Density of states near the Fermi level, mean nearest-neighbour distance and work function of films with (001) faces

The table lists the density of states near the Fermi level, mean nearest-neighbour distance and work function of 10 films with (001) faces, calculated with PBE in VASP.

```
crystal       crystal structure                     film  DOS within 0.2 eV of the Fermi level (states/eV per atom)  mean nearest-neighbour distance (Å)  work function (eV)
Pt(001)                     fcc                    7.9 Å                                                        1.9                                 2.76               5.637
Au2Pd3(001)                   –  10 Å, Au at the surface                                                        1.3                                 2.79               5.254
CoRu(001)                  P2/m                   19.1 Å                                                        1.5                                 2.53               4.971
Fe(001)                       –   9 Å, Fe at the surface                                                        1.0                                 2.46               4.687
Cu2Rh(001)               I4/mmm                    5.5 Å                                                        1.2                                 2.60               4.472
TiAlMo2(001)                  –  10 Å, Al at the surface                                                        0.8                                 2.66               4.420
AlCu(001)                  C2/m                   21.6 Å                                                        0.3                                 2.53               4.409
AuSn4(001)                 Ccce                    9.8 Å                                                        0.5                                 2.83               4.301
TaC(001)              rock salt                   17.9 Å                                                        0.3                                 2.20               3.600
Na(001)                   Pm-3n                    7.5 Å                                                        0.4                                 3.38               2.580
```

In general, where the density of states near the Fermi level is higher, the work function is larger too. Compare Na(001) and AlCu(001). The density of states near the Fermi level of Na(001) is higher, 0.4 states/eV per atom against 0.3 states/eV per atom, yet its work function of 2.580 eV is smaller than the 4.409 eV of AlCu(001).